## The band gap and effective hole mass of crystals that contain indium

Using PBE in GPAW, we obtain the band gap and effective hole mass of 6 crystals that contain indium. The table below lists the results. A relaxation with PBEsol provides the crystal structures used here.

```json
[
  {"crystal": "Al3InSbAs3", "structure": "Cm", "band gap (eV)": 0.68, "hole mass (mₑ)": 0.16},
  {"crystal": "Al3GaInAs5", "structure": "Cm", "band gap (eV)": 0.99, "hole mass (mₑ)": 0.35},
  {"crystal": "Al5InP6", "structure": "Pmm2", "band gap (eV)": 1.41, "hole mass (mₑ)": 0.45},
  {"crystal": "Al3Ga2InP6", "structure": "Cm", "band gap (eV)": 1.52, "hole mass (mₑ)": 0.28},
  {"crystal": "ScInN2", "structure": "I-42d", "band gap (eV)": 1.91, "hole mass (mₑ)": 1.66},
  {"crystal": "ScInO3", "structure": "R32", "band gap (eV)": 2.96, "hole mass (mₑ)": 1.46}
]
```

The band gap is largest for ScInO3, at 2.96 eV, and smallest for Al3InSbAs3, at 0.68 eV. In most cases, a crystal with a larger effective hole mass also has a larger band gap. The tendency does not hold for Al3GaInAs5 and Al3Ga2InP6. With 0.35 mₑ against 0.28 mₑ, Al3GaInAs5 has the larger effective hole mass, yet its band gap is smaller: 0.99 eV against 1.52 eV. PBE tends to give band gaps below the measured values.